Each row gives the calculated maximum gap near the Fermi level and maximum atomic spin moment for one of 14 hafnium vacancies. The calculations used PBEsol, run in VASP 6.6.1.

```
crystal     crystal structure                                      defect  max. gap near the Fermi level (eV)  max. spin moment of an atom (μB)
HfSiO4               I4_1/amd                Hf vacancy, cell of 35 atoms                                5.14                               0.2
ZrHf2TiO8               P-42m                Hf vacancy, cell of 47 atoms                                3.08                               0.3
ZrHfN2F2                P-4m2                Hf vacancy, cell of 23 atoms                                2.03                               0.3
Hf2SiGeO8               I-4m2  Hf vacancy (site 2 of 2), cell of 47 atoms                                4.47                               0.3
ZrHfN2Cl2                   –         Hf vacancy, sheet, cell of 23 atoms                                1.80                               0.3
HfCdO3                    R3c                Hf vacancy, cell of 69 atoms                                2.38                               0.4
Ba2SrHf3O9               Cmmm  Hf vacancy (site 1 of 2), cell of 29 atoms                                3.64                               0.4
Hf2SiSnO8               I-4m2  Hf vacancy (4-fold site), cell of 23 atoms                                2.70                               0.4
Hf3GeO8                 P-4m2  Hf vacancy (site 2 of 2), cell of 23 atoms                                3.25                               0.5
HfO2                 P4_2/nmc                Hf vacancy, cell of 47 atoms                                3.80                               0.5
MgHfO3                    R3c                Hf vacancy, cell of 39 atoms                                4.49                               0.5
HfTiO4                   P2_1                Hf vacancy, cell of 23 atoms                                2.14                               0.6
HfTi3O8                 P-4m2                Hf vacancy, cell of 47 atoms                                1.71                               0.6
ZrHfO4                   P2_1                Hf vacancy, cell of 23 atoms                                3.26                               0.6
```

Within this set, the maximum atomic spin moment does not follow the maximum gap near the Fermi level in any recognizable way. The largest maximum gap near the Fermi level in the table belongs to the Hf vacancy in HfSiO4 (5.14 eV), the smallest to the Hf vacancy in HfTi3O8 (1.71 eV).